## Table: product of resistivity and mean free path and Fermi velocity of crystals of two elements

Values of product of resistivity and mean free path and Fermi velocity were calculated for 9 crystals of two elements using r2SCAN+SOC in the unnamed code and are tabulated here. The crystal structures were relaxed with PBEsol before these calculations. The mean atomic mass is computed from the formula and is not an output of the calculations.

| crystal | resistivity × mean free path (×10⁻¹⁶ Ω m²) | mean atomic mass (u) | mean Fermi velocity (×10⁵ m/s) |
|---|---|---|---|
| YGa2 (P6/mmm) | 15.2 | 76.12 | 6.93 |
| LuBr2 (fluorite) | 14.8 | 111.59 | 3.04 |
| LuH2 (fluorite) | 13.7 | 59.00 | 7.72 |
| YB2 (P6/mmm) | 12.0 | 36.84 | 6.54 |
| PtMo (Pmma) | 10.1 | 145.52 | 3.87 |
| TiPt (Pmma) | 9.6 | 121.47 | 3.66 |
| YSi2 (P6/mmm) | 7.8 | 48.36 | 7.17 |
| YC2 (P6/mmm) | 6.3 | 37.64 | 6.28 |
| LuN2 (fluorite) | 5.1 | 67.66 | 3.47 |

The product of resistivity and mean free path ranges from 5.1 ×10⁻¹⁶ Ω m² for LuN2 to 15.2 ×10⁻¹⁶ Ω m² for YGa2. The data give no clear connection between mean atomic mass and product of resistivity and mean free path.